This table gives calculated values, not measured ones: the volume per atom and density of 7 crystals of space group C2/c, obtained with LDA in CP2K. The formula alone fixes the mean atomic mass, so this column is not a calculated result.

```
crystal  volume per atom (Å³)  mean atomic mass (u)  density (g/cm³)
ZrTi2N3                  10.0                 38.16            6.359
TiSiGe                   14.3                 49.53            5.739
Na3Bi2                   28.4                 97.39            5.697
CO2                       7.4                 14.67            3.275
Bi2Te3                   33.1                160.15            8.025
AgS                      18.1                 69.97            6.402
BiO2                     13.9                 80.33            9.583
```

A larger volume per atom tends to go with a higher mean atomic mass in this table. TiSiGe departs from this tendency: its volume per atom is larger than that of BiO2 (14.3 Å³ against 13.9 Å³), yet its mean atomic mass is lower (49.53 u against 80.33 u).